The table below lists the density and volume per atom of 9 crystals of space group Amm2 that contain zinc, as calculated with PET-MAD-S 1.6 in UPET 0.3.1. The column of mean atomic mass is given for reference and follows from the formula alone.

| crystal | density (g/cm³) | mean atomic mass (u) | volume per atom (Å³) |
|---|---|---|---|
| MgZn3O4 | 4.79 | 35.56 | 12.32 |
| SrCa3Zn2N4 | 3.91 | 39.46 | 16.76 |
| MgZn3S4 | 3.56 | 43.59 | 20.32 |
| MgZn | 4.14 | 44.84 | 18.00 |
| SrCa3Zn2P4 | 2.87 | 46.25 | 26.79 |
| Zn3CdS4 | 4.13 | 54.60 | 21.97 |
| SrCa3Zn2As4 | 3.66 | 63.83 | 28.93 |
| ZnCd3S4 | 4.63 | 66.36 | 23.81 |
| ZnSn5BiAsP2 | 6.09 | 100.48 | 27.40 |

The lowest density was calculated for SrCa3Zn2P4, 2.87 g/cm³, whereas ZnSn5BiAsP2 reaches the highest density in the set, 6.09 g/cm³. No clear relation between mean atomic mass and density is apparent in this table. Separating the 3 crystals that contain calcium from the others gives mean densities of 3.48 g/cm³ and 4.56 g/cm³, respectively.